The basal-plane product of resistivity and mean free path, formation energy, basal-plane Drude plasma energy and density of states near the Fermi level shown for these 12 crystals of space group P4/mmm that contain ruthenium are calculated values, obtained with PBE in VASP.

```
crystal,basal-plane product of resistivity and mean free path (×10⁻¹⁶ Ω m²),formation energy (eV/atom),basal-plane Drude plasma energy (eV),DOS within 0.2 eV of the Fermi level (states/eV per atom)
PdRu,4.6,0.269,7.59,1.577
Co2NiRu,6.0,0.141,5.49,1.381
TaCu2Ru,9.2,-0.020,4.85,0.652
NbCo2Ru,7.1,-0.158,4.96,1.074
TaCo2Ru,7.3,-0.210,4.82,1.066
Al2CoCuRu2,6.6,-0.238,5.25,1.129
TaNb2Ru3,7.7,-0.243,5.41,1.028
Al2CuIrRu2,6.6,-0.370,5.86,1.033
Ti2AlRu,9.7,-0.497,3.79,1.023
TiTaRu2,10.9,-0.534,4.46,0.827
NbAlRu2,16.2,-0.583,4.27,0.310
TaAl2Ru3,14.5,-0.660,4.87,0.359
```

A larger basal-plane product of resistivity and mean free path generally goes with a lower density of states near the Fermi level here, although individual crystals may not follow it. One pair that goes against it is NbCo2Ru and Al2CuIrRu2. Although NbCo2Ru has the larger basal-plane product of resistivity and mean free path, 7.1 ×10⁻¹⁶ Ω m² compared with 6.6 ×10⁻¹⁶ Ω m², its density of states near the Fermi level of 1.074 states/eV per atom is higher than the 1.033 states/eV per atom of Al2CuIrRu2.